### Comparison of c/a ratio and width of the top valence band across crystals of two elements

The table lists the c/a ratio and width of the top valence band of 12 crystals of two elements, calculated with PBEsol in the unnamed code.

```
crystal     structure   c/a  top valence band width (eV)
BaF2         P6_3/mmc  1.38                          0.7
ZrO2         P4_2/nmc  1.44                          0.9
HgS            P3_221  2.27                          1.0
BaO         NiAs type  1.76                          1.0
Li3N           P6/mmm  1.07                          1.1
MoTe2    2H-MoS2 type  3.88                          1.2
MgO          P6_3/mmc  1.20                          1.3
MoSe2    2H-MoS2 type  3.83                          1.5
CdI2        CdI2 type  1.58                          1.5
PbO            P4/nmm  1.19                          1.7
MoS2         P6_3/mmc  3.77                          1.9
ZrS2        CdI2 type  1.55                          2.3
```

At the two ends of the range in width of the top valence band stand ZrS2, with 2.3 eV, and BaF2, with 0.7 eV. Within this set, the c/a ratio does not follow the width of the top valence band in any recognizable way. The 3 crystals that contain sulfur have a mean width of the top valence band of 1.7 eV, against 1.2 eV for the others.